The table below lists 10 point defects in crystals that contain niobium with their defect formation energy and density of states near the Fermi level. All of these values come from r2SCAN calculations run in the unnamed code.

```json
[
  {"crystal": "TaNbN2", "crystal structure": "Amm2", "defect": "Ta vacancy, +3% biaxial strain in the (11-20) plane, cell of 31 atoms", "defect formation energy (eV)": 2.37, "DOS within 0.4 eV of the Fermi level (states/eV per atom)": 0.21},
  {"crystal": "NbSi2", "crystal structure": "P6_422", "defect": "N interstitial, cell of 28 atoms", "defect formation energy (eV)": 1.54, "DOS within 0.4 eV of the Fermi level (states/eV per atom)": 0.28},
  {"crystal": "TiNb3N4", "crystal structure": "P-6m2", "defect": "N vacancy (next to 3 Nb and 3 Ti), cell of 31 atoms", "defect formation energy (eV)": 4.17, "DOS within 0.4 eV of the Fermi level (states/eV per atom)": 0.31},
  {"crystal": "Zr2NbMoN4", "crystal structure": "Pmm2", "defect": "Zr vacancy (site 2 of 2), cell of 31 atoms", "defect formation energy (eV)": 3.86, "DOS within 0.4 eV of the Fermi level (states/eV per atom)": 0.34},
  {"crystal": "Nb3CN2", "crystal structure": "Amm2", "defect": "N-on-C antisite, cell of 30 atoms", "defect formation energy (eV)": -2.23, "DOS within 0.4 eV of the Fermi level (states/eV per atom)": 0.36},
  {"crystal": "Nb2AsC", "crystal structure": "P6_3/mmc", "defect": "As vacancy, cell of 31 atoms", "defect formation energy (eV)": 2.48, "DOS within 0.4 eV of the Fermi level (states/eV per atom)": 0.38},
  {"crystal": "NbMoN2", "crystal structure": "P-6m2", "defect": "N vacancy, cell of 47 atoms", "defect formation energy (eV)": 0.41, "DOS within 0.4 eV of the Fermi level (states/eV per atom)": 0.42},
  {"crystal": "NbS2", "crystal structure": "–", "defect": "Nb vacancy, sheet, cell of 35 atoms", "defect formation energy (eV)": 2.54, "DOS within 0.4 eV of the Fermi level (states/eV per atom)": 0.56},
  {"crystal": "NbCuPd6", "crystal structure": "P4/mmm", "defect": "Cu-on-Pd antisite (next to 4 Cu and 8 Pd), cell of 32 atoms", "defect formation energy (eV)": 0.04, "DOS within 0.4 eV of the Fermi level (states/eV per atom)": 0.65},
  {"crystal": "Ta7Nb9", "crystal structure": "Pm-3m", "defect": "Nb vacancy (next to 8 Nb), cell of 31 atoms", "defect formation energy (eV)": 2.53, "DOS within 0.4 eV of the Fermi level (states/eV per atom)": 1.18}
]
```

Sorting by density of states near the Fermi level tells you little about the defect formation energy. The two don't follow each other in any obvious way in this set. Group the crystals into those that contain nitrogen, 5 of them, and the others. The mean density of states near the Fermi level is 0.33 states/eV per atom for the first group and 0.61 states/eV per atom for the second.

The energies refer to neutral defects, where atoms are exchanged with the pure elements.